Table of work function, surface energy and density of states near the Fermi level for films with (010) faces that contain silicon

The table lists the work function, surface energy and density of states near the Fermi level of 15 films with (010) faces that contain silicon, calculated with LDA in VASP.

```json
[
  {"crystal": "NiPdSiGe(010)", "crystal structure": "Pmc2_1", "film": "11.8 Å", "work function (eV)": 4.626, "surface energy (J/m²)": 1.917, "DOS within 0.2 eV of the Fermi level (states/eV per atom)": 0.4},
  {"crystal": "NiPdSi2(010)", "crystal structure": "P2_1/m", "film": "6.7 Å", "work function (eV)": 4.923, "surface energy (J/m²)": 1.948, "DOS within 0.2 eV of the Fermi level (states/eV per atom)": 0.4},
  {"crystal": "Ni2SiGe(010)", "crystal structure": "P2_1/m", "film": "10.1 Å", "work function (eV)": 5.003, "surface energy (J/m²)": 2.030, "DOS within 0.2 eV of the Fermi level (states/eV per atom)": 0.4},
  {"crystal": "Pt2SiGe(010)", "crystal structure": "Pmc2_1", "film": "11.9 Å", "work function (eV)": 4.934, "surface energy (J/m²)": 2.060, "DOS within 0.2 eV of the Fermi level (states/eV per atom)": 0.4},
  {"crystal": "TaSiGe(010)", "crystal structure": "Fdd2", "film": "8.7 Å", "work function (eV)": 4.622, "surface energy (J/m²)": 2.210, "DOS within 0.2 eV of the Fermi level (states/eV per atom)": 0.8},
  {"crystal": "HfTiSi2(010)", "crystal structure": "P2_1/m", "film": "7.3 Å", "work function (eV)": 4.024, "surface energy (J/m²)": 2.235, "DOS within 0.2 eV of the Fermi level (states/eV per atom)": 0.6},
  {"crystal": "W3Si4Ge2(010)", "crystal structure": "C2/m", "film": "4.6 Å", "work function (eV)": 4.925, "surface energy (J/m²)": 2.259, "DOS within 0.2 eV of the Fermi level (states/eV per atom)": 0.6},
  {"crystal": "TiMoSi2(010)", "crystal structure": "P2_1/m", "film": "5.9 Å", "work function (eV)": 4.619, "surface energy (J/m²)": 2.273, "DOS within 0.2 eV of the Fermi level (states/eV per atom)": 0.8},
  {"crystal": "TiSi2(010)", "crystal structure": "Fddd", "film": "4.1 Å", "work function (eV)": 4.661, "surface energy (J/m²)": 2.277, "DOS within 0.2 eV of the Fermi level (states/eV per atom)": 0.8},
  {"crystal": "ZrTiSi4(010)", "crystal structure": "Amm2", "film": "3.6 Å", "work function (eV)": 4.547, "surface energy (J/m²)": 2.317, "DOS within 0.2 eV of the Fermi level (states/eV per atom)": 1.0},
  {"crystal": "ScCoSi(010)", "crystal structure": "Pnma", "film": "7.9 Å", "work function (eV)": 4.378, "surface energy (J/m²)": 2.401, "DOS within 0.2 eV of the Fermi level (states/eV per atom)": 0.9},
  {"crystal": "NiPtSi2(010)", "crystal structure": "Pmc2_1", "film": "5.7 Å", "work function (eV)": 5.030, "surface energy (J/m²)": 2.406, "DOS within 0.2 eV of the Fermi level (states/eV per atom)": 0.6},
  {"crystal": "TiCoNi2Si2(010)", "crystal structure": "Pmc2_1", "film": "13.7 Å", "work function (eV)": 4.310, "surface energy (J/m²)": 2.646, "DOS within 0.2 eV of the Fermi level (states/eV per atom)": 0.8},
  {"crystal": "W2MoSi5Ge(010)", "crystal structure": "Fmm2", "film": "13.6 Å", "work function (eV)": 4.593, "surface energy (J/m²)": 2.669, "DOS within 0.2 eV of the Fermi level (states/eV per atom)": 0.5},
  {"crystal": "CoNiSi2(010)", "crystal structure": "Pmn2_1", "film": "5.1 Å", "work function (eV)": 5.134, "surface energy (J/m²)": 2.987, "DOS within 0.2 eV of the Fermi level (states/eV per atom)": 0.9}
]
```

The surface energy ranges from 1.917 J/m² for NiPdSiGe(010) to 2.987 J/m² for CoNiSi2(010). In general, a higher surface energy goes with a higher density of states near the Fermi level in this table, although the relation does not hold for every pair. One deviation is found for W2MoSi5Ge(010) and TaSiGe(010). The surface energy is 2.669 J/m² for W2MoSi5Ge(010) and 2.210 J/m² for TaSiGe(010), while the density of states near the Fermi level is 0.5 states/eV per atom and 0.8 states/eV per atom, so the density of states near the Fermi level of W2MoSi5Ge(010) is lower despite its higher surface energy. A further exception is found for NiPtSi2(010) and TiMoSi2(010): the surface energy of NiPtSi2(010) is higher (2.406 J/m² against 2.273 J/m²), yet its density of states near the Fermi level is lower (0.6 states/eV per atom against 0.8 states/eV per atom). Of the crystals listed, 3 contain cobalt. Their mean surface energy is 2.678 J/m², against 2.217 J/m² for the remaining entries. The surface energy of ScCoSi(010) is 2.401 J/m² and that of NiPtSi2(010) is 2.406 J/m², so the two are close in this respect. Their density of states near the Fermi level, however, is 0.9 states/eV per atom and 0.6 states/eV per atom respectively.